VASP calculations with r2SCAN+D4 gave the lattice parameter b and formation energy of the 7 crystals of space group Pm set out in the table.

| crystal | b (Å) | formation energy (eV/atom) |
|---|---|---|
| BiSb3Te6 | 4.3120 | −0.169 |
| Bi4Se3SCl4 | 4.0043 | −0.808 |
| Bi4SeS3Cl4 | 3.9964 | −0.828 |
| Sb4Te2Se3S | 4.0906 | −0.240 |
| Bi3SbTe6 | 4.3692 | −0.239 |
| MgZn2GaInO6 | 3.2998 | −2.027 |
| Sb2TeSeS | 4.0709 | −0.237 |

There is a general tendency in the table for a higher formation energy to go with a larger lattice parameter b, although it does not hold for every pair. Compare BiSb3Te6 and Bi3SbTe6. Although BiSb3Te6 has the higher formation energy (−0.169 eV/atom, with −0.239 eV/atom for Bi3SbTe6), its lattice parameter b is smaller, at 4.3120 Å against 4.3692 Å.